# Work function, surface energy and mean nearest-neighbour distance across films that contain silicon

Take 10 films that contain silicon. Their work function, surface energy and mean nearest-neighbour distance, as listed below, were obtained from PBEsol calculations in Quantum ESPRESSO.

| crystal | crystal structure | film | work function (eV) | surface energy (J/m²) | mean nearest-neighbour distance (Å) |
|---|---|---|---|---|---|
| VSi2(0001) | P6_422 | 12.6 Å | 4.209 | 2.42 | 2.47 |
| Co2NiSi6(100) | I4/mmm | 7.5 Å | 5.079 | 1.88 | 2.29 |
| NbSi2(0001) | P6_222 | 6.6 Å | 4.146 | 2.51 | 2.58 |
| TiMoSi2(010) | P2_1/m | 6.0 Å | 4.436 | 2.19 | 2.43 |
| CoRuSi2(110) | P4/mmm | 4.1 Å | 5.067 | 1.67 | 2.36 |
| ZrSi(100) | Pnma | 6.9 Å | 2.778 | 2.56 | 2.55 |
| ZrPtSi(001) | Pnma | 15.1 Å | 3.956 | 2.62 | 2.55 |
| Ti3Co2NiSi3(110) | Amm2 | 3.5 Å | 3.851 | 2.60 | 2.32 |
| ScIrSi3(100) | I4mm | 6.1 Å | 4.495 | 1.34 | 2.42 |
| SiC(10-10) | NiAs type | 12.4 Å | 5.966 | 3.34 | 2.00 |

In the table, NbSi2(0001) has the largest mean nearest-neighbour distance. That value is 2.58 Å. At the other end sits SiC(10-10), with 2.00 Å. The work function and the mean nearest-neighbour distance tend to go opposite ways. A larger work function usually comes with a smaller mean nearest-neighbour distance. There can be exceptions. Not every pair follows this. For VSi2(0001), the work function is 4.209 eV, above the 3.851 eV of Ti3Co2NiSi3(110). But the mean nearest-neighbour distance of VSi2(0001) is 2.47 Å, which is larger than the 2.32 Å of Ti3Co2NiSi3(110).